Here 16 crystals that contain vanadium are listed with mean nearest-neighbour distance and maximum atomic spin moment. These values were calculated in the unnamed plane-wave code with r2SCAN.

<table>
<tr><th>crystal</th><th>mean nearest-neighbour distance (Å)</th><th>max. spin moment of an atom (μB)</th></tr>
<tr><td>ZrVN2Cl (I-4m2)</td><td>2.0607</td><td>1.43</td></tr>
<tr><td>BaVO3 (cubic perovskite)</td><td>2.1307</td><td>0.94</td></tr>
<tr><td>Ba2SrV3O9 (P-3m1)</td><td>2.1105</td><td>0.93</td></tr>
<tr><td>Ti2VPt (Heusler)</td><td>2.7025</td><td>1.55</td></tr>
<tr><td>Nb4VN5 (I4/mmm)</td><td>2.1460</td><td>1.46</td></tr>
<tr><td>HfVS4 (P2_1/m)</td><td>2.4649</td><td>1.17</td></tr>
<tr><td>NbVS4 (P2_1/c)</td><td>2.3952</td><td>1.60</td></tr>
<tr><td>VAlCo2 (Heusler)</td><td>2.4767</td><td>1.12</td></tr>
<tr><td>V3GeS8 (Immm)</td><td>2.3270</td><td>1.45</td></tr>
<tr><td>Nb2VWO8 (Cmm2)</td><td>1.9658</td><td>1.58</td></tr>
<tr><td>TaVO4 (Cmc2_1)</td><td>1.9318</td><td>1.52</td></tr>
<tr><td>NbVIr2O8 (Immm)</td><td>1.9728</td><td>0.98</td></tr>
<tr><td>ZrVN2 (Pmm2)</td><td>2.1629</td><td>0.63</td></tr>
<tr><td>VO2 (I4/mmm)</td><td>1.7642</td><td>0.78</td></tr>
<tr><td>ZrTiV2O8 (P1)</td><td>1.8481</td><td>0.85</td></tr>
<tr><td>V6AlSn (Pm-3)</td><td>2.3781</td><td>0.34</td></tr>
</table>

At 2.7025 Å, Ti2VPt has the largest mean nearest-neighbour distance in the table. At the other end stands VO2, with 1.7642 Å. No clear link between the maximum atomic spin moment and the mean nearest-neighbour distance appears in these data.